For 16 crystals that contain cadmium, we calculated the volume per atom and density with PBE+rVV10L as implemented in VASP.

| crystal | structure | volume per atom (Å³) | density (g/cm³) |
|---|---|---|---|
| CdPbI4 | R-3m | 39.809 | 5.751 |
| Cd2TeSe | P3m1 | 32.310 | 5.543 |
| Sr5AlCd4 | P4/mmm | 32.298 | 4.703 |
| CdSe | wurtzite | 29.275 | 5.428 |
| SrCdHg2 | Heusler | 26.439 | 9.440 |
| CdS | wurtzite | 25.646 | 4.677 |
| ScCd | CsCl type | 21.859 | 5.977 |
| CaLi4CdSn2 | R-3m | 20.274 | 4.276 |
| Be2CdHgS4 | P3m1 | 19.745 | 4.828 |
| ZrCdBr2O2 | P4mm | 19.612 | 5.580 |
| CaLi4CdGe2 | R-3m | 17.765 | 3.803 |
| CaLi4CdSi2 | R-3m | 17.006 | 2.886 |
| CdO | rock salt | 13.470 | 7.915 |
| CdHF | half-Heusler | 12.824 | 5.716 |
| Cd2WMoO8 | P2 | 12.811 | 6.833 |
| CdNi3N | Pm-3m | 11.370 | 8.836 |

We find no clear link between the density and the volume per atom in this set. Density is obtained as the mean atomic mass over the volume per atom. For masses in u and volumes in Å³, the conversion factor to g/cm³ is 1.6605.

Not all crystals considered here are necessarily possible to make. Some exist only on paper, and calculations of this kind do not decide the question.